Listed below are 11 films with (010) faces with their density of states near the Fermi level and work function, all calculated in CP2K with PBE. All structures come from an earlier relaxation with PBEsol.

| crystal | crystal structure | film | DOS within 0.2 eV of the Fermi level (states/eV per atom) | work function (eV) |
|---|---|---|---|---|
| PtSi(010) | Pnma | 5.4 Å | 0.402 | 4.8 |
| Ta4VC5(010) | Immm | 8.8 Å | 0.378 | 3.8 |
| HfTi2N3(010) | C2/c | 4.6 Å | 0.611 | 3.2 |
| ZrTiSiGe(010) | P2_1/m | 7.4 Å | 0.637 | 3.8 |
| ZrRuSi2(010) | Pmc2_1 | 14.1 Å | 0.633 | 2.9 |
| TaWSi3Ge(010) | Amm2 | 9.2 Å | 0.565 | 4.4 |
| Pt2Te3Se(010) | Cm | 8.0 Å | 0.617 | 4.9 |
| ZrHfCN(010) | P2_1/m | 6.5 Å | 0.469 | 3.3 |
| HfGe2(010) | Cmcm | 7.4 Å | 0.529 | 4.1 |
| NbW2SiGe5(010) | Cm | 4.7 Å | 0.616 | 4.4 |
| PdPtGe2(010) | P2_1/m | 5.5 Å | 0.466 | 4.5 |

The highest density of states near the Fermi level is found for ZrTiSiGe(010) and the lowest for Ta4VC5(010), with 0.637 states/eV per atom and 0.378 states/eV per atom. In this table, the density of states near the Fermi level and the work function show no clear relation.